**Computed maximum atomic spin moment and gap between filled and empty levels: point defects in crystals that contain magnesium**

Using CP2K with PBE+D3, we computed maximum atomic spin moment and gap between filled and empty levels for 10 point defects in crystals that contain magnesium. The values follow. Relaxation of the structures was done earlier with PBEsol.

```
crystal     crystal structure                                             defect  max. spin moment of an atom (μB)  gap between filled and empty levels (eV)
MgAlInO4                  R3m                Mg-on-Al antisite, cell of 28 atoms                             0.151                                      0.00
CaMgSi2O6                C2/c                         Bi-doped, cell of 40 atoms                             0.883                                      0.48
MgSiN2                  I-42d                        N vacancy, cell of 31 atoms                             0.397                                      0.00
Mg2SeS                   R-3m                         As-doped, cell of 32 atoms                             0.591                                      0.00
Mg3ZnF8                  Immm          F vacancy (site 2 of 3), cell of 35 atoms                             0.709                                      0.52
MgZnSi2O6                  R3                         Sb-doped, cell of 40 atoms                             0.398                                      0.15
Mg3Zn2HgO6                 C2                          N-doped, cell of 36 atoms                             0.692                                      0.39
MgCdSn2O6                  R3  Cd-on-Sn antisite (site 2 of 2), cell of 40 atoms                             0.289                                      0.29
Mg2SiSnN4                 I-4                         Ga-doped, cell of 32 atoms                             0.179                                      0.00
Mg4ZnO5                  Immm                          N-doped, cell of 50 atoms                             0.588                                      0.21
```

For the 4 entries that contain zinc, the mean gap between filled and empty levels comes to 0.32 eV, compared with 0.13 eV for the rest. Broadly, a crystal with a larger gap between filled and empty levels also has a larger maximum atomic spin moment. Compared with As-doped Mg2SeS, the Cd-on-Sn antisite in MgCdSn2O6 has a larger gap between filled and empty levels (0.29 eV, 0.00 eV) and still a smaller maximum atomic spin moment (0.289 μB, 0.591 μB).